For 10 crystals of space group Cm that contain germanium I calculated the maximum zone-centre phonon frequency without LO shift, lattice parameter b and mean nearest-neighbour distance with Tersoff, using LAMMPS, and the following table sets out the results.

<table>
<tr><th>crystal</th><th>max. phonon at Γ, no LO shift (cm⁻¹)</th><th>b (Å)</th><th>mean nearest-neighbour distance (Å)</th></tr>
<tr><td>Si13Ge</td><td>533.1</td><td>3.8531</td><td>2.354</td></tr>
<tr><td>Si11Ge</td><td>532.7</td><td>3.8549</td><td>2.354</td></tr>
<tr><td>Si9Ge</td><td>532.0</td><td>3.8578</td><td>2.356</td></tr>
<tr><td>Si7Ge</td><td>530.0</td><td>3.8616</td><td>2.356</td></tr>
<tr><td>Si7Ge3</td><td>523.5</td><td>3.8902</td><td>2.367</td></tr>
<tr><td>Si9Ge5</td><td>523.1</td><td>3.8982</td><td>2.372</td></tr>
<tr><td>Si5Ge3</td><td>512.2</td><td>3.9038</td><td>2.375</td></tr>
<tr><td>Si7Ge5</td><td>511.7</td><td>3.9062</td><td>2.375</td></tr>
<tr><td>Si5Ge7</td><td>504.4</td><td>3.9369</td><td>2.394</td></tr>
<tr><td>SiGe11</td><td>421.0</td><td>3.9867</td><td>2.432</td></tr>
</table>

If I rank the crystals first by maximum zone-centre phonon frequency without LO shift and then by lattice parameter b, the second list is the first one read backwards. Of the crystals in the table, SiGe11 has the largest lattice parameter b (3.9867 Å) and Si13Ge the smallest (3.8531 Å).